Calculated densities of crystals of space group P2/m

For 17 crystals of space group P2/m, we collect here the densities as calculated with PBE using SIESTA. Only the mean atomic mass is not computed here. It is fixed by the formula of each crystal.

\begin{tabular}{lrr}
\hline
crystal & density (g/cm³) & mean atomic mass (u) \\
\hline
Hf4Ta3NbRe4 & 15.5 & 174.55 \\
Ta6CN5 & 14.7 & 97.31 \\
Zr4In5Co2 & 7.7 & 96.08 \\
Zn2AgPd & 9.3 & 86.26 \\
Cu5Pt & 11.2 & 85.47 \\
ZrHf2C3 & 10.5 & 80.71 \\
Zr2HfN3 & 9.2 & 67.16 \\
Ta2NbWO8 & 9.0 & 63.89 \\
Hf3Ti3CN5 & 9.6 & 63.43 \\
IrRu2WO8 & 8.9 & 58.85 \\
Mg5Hg & 4.1 & 53.69 \\
AlCd2AgO4 & 7.1 & 52.96 \\
HfTiRu2O8 & 6.8 & 46.37 \\
LaYF6 & 4.3 & 42.73 \\
LuScF6 & 5.2 & 41.74 \\
Ca5ZnO6 & 3.7 & 30.15 \\
ZrSi3O8 & 4.5 & 25.29 \\
\hline
\end{tabular}

- Looking down the table, the crystals with a higher mean atomic mass mostly show a higher density as well.
- Not every crystal follows this pattern. Compare Zr4In5Co2 and Hf3Ti3CN5, whose mean atomic mass values are 96.08 u and 63.43 u, respectively. Although the mean atomic mass of Zr4In5Co2 is higher, its density (7.7 g/cm³) is lower than that of Hf3Ti3CN5 (9.6 g/cm³).
- Density is mean atomic mass divided by volume per atom, so Zr4In5Co2 can be less dense than Hf3Ti3CN5 despite its heavier atoms. Those atoms simply take up more room, at 20.677 Å³ per atom compared with 10.960 Å³.

PBE usually gives volumes slightly larger than measured ones, and so densities that are slightly too low.